### Mean nearest-neighbour distance and density of crystals that contain oxygen

This table records the mean nearest-neighbour distance and density obtained for 19 crystals that contain oxygen. All values were calculated with SevenNet-0+D3(BJ) in SevenNet 0.13.0.

| crystal | mean nearest-neighbour distance (Å) | density (g/cm³) |
|---|---|---|
| KLiBi2O6 (R32) | 2.1531 | 6.70 |
| NaYSO (P3m1) | 2.2815 | 2.67 |
| HfTiPb2O6 (P4/mmm) | 2.1610 | 9.26 |
| BaTiO3 (P6_3/mmc) | 2.1476 | 5.81 |
| CaTaSbO6 (F-43m) | 2.0550 | 6.00 |
| Ge2SnO6 (C222) | 1.7650 | 3.62 |
| Li2SnO3 (Cmc2_1) | 1.9492 | 4.17 |
| Mg2Zn3Cd2O7 (R3m) | 2.0072 | 5.19 |
| Rb2GePbO4 (C2) | 2.1322 | 5.07 |
| Ca12Si3GeO4 (Pmm2) | 2.4903 | 2.86 |
| Li2TaNbO6 (Amm2) | 1.9078 | 4.49 |
| AlGaO3 (Cm) | 1.8314 | 4.77 |
| Lu2AsPO8 (I-4m2) | 1.7325 | 6.73 |
| K3NaS2O8 (P-3m1) | 1.8095 | 2.70 |
| Zr2N2O (I4/mmm) | 2.0544 | 4.18 |
| Ge2H2O3 (R-3) | 1.6336 | 3.48 |
| ZrHfO4 (Cmmm) | 2.0926 | 7.19 |
| MgTiBi2O6 (R-3) | 2.0657 | 7.89 |
| ZnGeO3 (R-3) | 1.9132 | 6.10 |

No clear relation between mean nearest-neighbour distance and density was seen in this table. The mean nearest-neighbour distance of Ge2SnO6 (1.7650 Å) was close to that of Lu2AsPO8 (1.7325 Å). Their density, however, was clearly different, at 3.62 g/cm³ and 6.73 g/cm³.

Calculations of this kind did not show whether all of these crystals can be made, and some exist only on paper.